Crystals of two elements compared by minimum direct gaps

None of the values below were measured. The minimum direct gaps of these 9 crystals of two elements were calculated with PBE0 in VASP. The atoms sit where a prior relaxation with PBE placed them. Unlike the other columns, the mean atomic mass needs no calculation, since the formula alone fixes it.

| crystal | structure | minimum direct gap (eV) | mean atomic mass (u) |
|---|---|---|---|
| BeO | rock salt | 11.078 | 13 |
| Si3N4 | P31c | 6.888 | 20 |
| SiC | wurtzite | 5.785 | 20 |
| MgO | wurtzite | 5.720 | 20 |
| SiC | P6_3mc | 4.914 | 20 |
| GeC | wurtzite | 4.522 | 42 |
| CeO2 | fluorite | 4.356 | 57 |
| SnC | wurtzite | 2.297 | 65 |
| In2S3 | R-3c | 2.072 | 65 |

Where the mean atomic mass is higher, the minimum direct gap is mostly smaller. BeO tops the list for minimum direct gap with 11.078 eV, while In2S3 comes last with 2.072 eV.